Calculated values of the maximum gap near the Fermi level and maximum atomic spin moment for 6 point defects in crystals that contain oxygen are summarized below. The calculations used LDA as implemented in FLEUR MaX-R8.1. The crystal structures had been relaxed with r2SCAN before these calculations.

<table>
<tr><th>crystal</th><th>crystal structure</th><th>defect</th><th>max. gap near the Fermi level (eV)</th><th>max. spin moment of an atom (μB)</th></tr>
<tr><td>CaWO4</td><td>I4_1/a</td><td>Ta-doped, cell of 24 atoms</td><td>3.895</td><td>0.11</td></tr>
<tr><td>Li2O</td><td>antifluorite</td><td>As-doped, cell of 48 atoms</td><td>2.802</td><td>0.41</td></tr>
<tr><td>In2O3</td><td>R-3c</td><td>25% Li</td><td>1.990</td><td>0.33</td></tr>
<tr><td>In2CdO4</td><td>spinel</td><td>25% Mg</td><td>1.305</td><td>0.12</td></tr>
<tr><td>SrTiO3</td><td>I4/mcm</td><td>16.7% N</td><td>0.771</td><td>0.46</td></tr>
<tr><td>Mg2ZnO3</td><td>P-6m2</td><td>25% Cu</td><td>0.217</td><td>0.60</td></tr>
</table>

Crystals with a larger maximum atomic spin moment tend to have a smaller maximum gap near the Fermi level, although the trend is not strict. Compared with In2CdO4 with 25% Mg, As-doped Li2O has a larger maximum atomic spin moment (0.41 μB versus 0.12 μB) but a maximum gap near the Fermi level that is larger (2.802 eV versus 1.305 eV), contrary to the general tendency.